For 6 films with (11-20) faces that contain tellurium we ran r2SCAN calculations in VASP 6.6.1. The table shows the resulting density of states near the Fermi level, surface energy and work function.

| crystal | crystal structure | film | DOS within 0.2 eV of the Fermi level (states/eV per atom) | surface energy (J/m²) | work function (eV) |
|---|---|---|---|---|---|
| AuPd2Te6(11-20) | P-31m | 14.2 Å | 0.33 | 0.3 | 4.64 |
| GaIn2Te2Se(11-20) | P3m1 | 4.2 Å | 0.24 | 0.2 | 4.62 |
| GaInTe2(11-20) | R-3m | 6.4 Å | 0.24 | 0.3 | 4.46 |
| FePdTe2(11-20) | P-3m1 | 8.0 Å | 0.73 | 0.4 | 4.86 |
| PdTeSe(11-20) | P3m1 | 9.8 Å | 0.25 | 0.6 | 4.68 |
| Cd4TeS3(11-20) | R-3m | 5.8 Å | 0.35 | 0.7 | 5.02 |

If you compare pairs of crystals, the one with the higher density of states near the Fermi level mostly also has the larger work function. The tendency does not hold for AuPd2Te6(11-20) and PdTeSe(11-20). The density of states near the Fermi level of AuPd2Te6(11-20) is 0.33 states/eV per atom and that of PdTeSe(11-20) is 0.25 states/eV per atom, but the work function of AuPd2Te6(11-20) (4.64 eV) is smaller than that of PdTeSe(11-20) (4.68 eV).